## Films that contain iron: calculated work function, mean nearest-neighbour distance, net spin moment per atom and density of states near the Fermi level

This table reports calculated work function, mean nearest-neighbour distance, net spin moment per atom and density of states near the Fermi level for 13 films that contain iron. The calculations used PBE in the unnamed plane-wave code.

| crystal | crystal structure | film | work function (eV) | mean nearest-neighbour distance (Å) | net moment per atom (μB) | DOS within 0.2 eV of the Fermi level (states/eV per atom) |
|---|---|---|---|---|---|---|
| MnFeGe4(100) | I422 | 5.9 Å | 4.249 | 2.45 | 0.622 | 0.631 |
| Fe3Co2Pt(100) | P2/m | 6.3 Å | 4.902 | 2.44 | 2.128 | 0.638 |
| FeCo(110) | – | 10 Å, Fe at the surface | 4.841 | 2.42 | 2.240 | 0.660 |
| ScTaFeCo(110) | P4mm | 8.7 Å | 4.107 | 2.53 | 0.036 | 0.712 |
| KFe2As2(101) | I4/mmm | 7.2 Å | 3.914 | 2.52 | 0.649 | 0.731 |
| MnFe2Co3(100) | – | 8 Å, Mn at the surface | 3.859 | 2.41 | 2.417 | 0.860 |
| Fe3Co2Ni(11-20) | P-3m1 | 8.0 Å | 4.777 | 2.42 | 2.131 | 0.869 |
| FePd(11-20) | R-3m | 5.4 Å | 4.421 | 2.51 | 1.660 | 0.879 |
| Fe3Co(010) | Cmmm | 6.0 Å | 4.827 | 2.43 | 2.431 | 0.912 |
| Fe2PdPt(110) | Pmmm | 8.8 Å | 4.863 | 2.63 | 1.694 | 0.920 |
| Fe3Ni5Ru2(101) | – | 10 Å, Ru at the surface | 5.178 | 2.51 | 1.241 | 1.044 |
| Fe5Ni4Pt(110) | Pmmm | 4.2 Å | 4.824 | 2.44 | 1.755 | 1.065 |
| Fe3CoNiPt(010) | Amm2 | 7.4 Å | 4.665 | 2.49 | 1.876 | 1.079 |

Fe3Co(010) has the largest net spin moment per atom in the table (2.431 μB), and ScTaFeCo(110) the smallest net spin moment per atom (0.036 μB). The data show a tendency for the net spin moment per atom to be smaller in crystals whose mean nearest-neighbour distance is larger. The tendency does not hold for Fe2PdPt(110) relative to MnFeGe4(100): with 2.63 Å against 2.45 Å, Fe2PdPt(110) has the larger mean nearest-neighbour distance, but its net spin moment per atom of 1.694 μB is larger than that of MnFeGe4(100), 0.622 μB.